The table below lists the maximum shift of a host atom and defect formation energy of 8 point defects in crystals that contain copper, as calculated with PET-OMat-S+D3(BJ) in UPET.

| crystal | crystal structure | defect | max. shift of a host atom (Å) | defect formation energy (eV) |
|---|---|---|---|---|
| Li5CuSO2 | P4/mmm | Li-on-Cu antisite, cell of 36 atoms | 0.043 | -1.8 |
| GaCuTe2 | I-42d | Li interstitial, cell of 33 atoms | 0.159 | -0.6 |
| Cu3TeS3Cl | R3m | Cu vacancy, cell of 31 atoms | 0.152 | 0.4 |
| SrHfCu10 | P6/mmm | Cu vacancy (site 3 of 3), cell of 35 atoms | 0.259 | 0.5 |
| CuIrGeS4 | Imma | Cu vacancy, cell of 27 atoms | 0.066 | 0.8 |
| CuI | zinc blende | I interstitial, cell of 33 atoms | 0.991 | 1.5 |
| CuP2 | P2_1/c | P-on-Cu antisite, cell of 24 atoms | 0.256 | 2.0 |
| Ti2AlCuO6 | R3 | Al vacancy, cell of 39 atoms | 0.321 | 6.5 |

Crystals with a higher defect formation energy mostly have a larger maximum shift of a host atom as well. Compare the Cu vacancy in CuIrGeS4 with the Li interstitial in GaCuTe2. The defect formation energy of the Cu vacancy in CuIrGeS4 is 0.8 eV, that of the Li interstitial in GaCuTe2 -0.6 eV, and yet the maximum shift of a host atom of the Cu vacancy in CuIrGeS4 (0.066 Å) is smaller than that of the Li interstitial in GaCuTe2 (0.159 Å). Dividing the table into the 3 crystals that contain sulfur and those that do not gives mean defect formation energy values of -0.2 eV and 2.0 eV respectively. All defects considered here are neutral. Their energies are given for atoms exchanged with the pure elements.